**Mean nearest-neighbour distance and net spin moment per atom computed for a set of crystals that contain lanthanum**

The mean nearest-neighbour distance and net spin moment per atom given here for 12 crystals that contain lanthanum are results of PBE calculations run in the unnamed plane-wave code. Unlike the other columns, the mean atomic mass is not calculated but taken from the formula.

\begin{tabular}{lrrrr}
\hline
crystal & structure & mean nearest-neighbour distance (Å) & mean atomic mass (u) & net moment per atom (μB) \\
\hline
La3GdPt4Bi4 & P-43m & 2.979 & 182.52 & 0.584 \\
LaMnBiAs & I4/mmm & 2.871 & 119.44 & 0.000 \\
La2MoN2O2 & P-6m2 & 2.237 & 61.97 & 0.162 \\
BaLaRu2O6 & Fm-3m & 2.171 & 57.44 & 0.302 \\
La2TiMnS6 & Fm-3m & 2.519 & 57.30 & 0.328 \\
La2NiSnO6 & P2\_1/c & 2.156 & 55.12 & 0.200 \\
La2AlRuO6 & P4/mmm & 2.080 & 50.19 & 0.077 \\
LaFeO3 & R-3c & 2.067 & 48.55 & 0.650 \\
LaMnO3 & R-3c & 2.088 & 48.37 & 0.800 \\
LaCrO3 & Pnma & 2.084 & 47.78 & 0.600 \\
La2FeSiO6 & P-1 & 1.956 & 45.77 & 0.400 \\
La2AlFeO6 & R-3 & 2.036 & 45.66 & 0.500 \\
\hline
\end{tabular}

Most crystals with a higher mean atomic mass also show a larger mean nearest-neighbour distance. The tendency does not hold for La2AlRuO6 and LaMnO3. Although La2AlRuO6 has a higher mean atomic mass, 50.19 u against 48.37 u, its mean nearest-neighbour distance of 2.080 Å is smaller than the 2.088 Å of LaMnO3.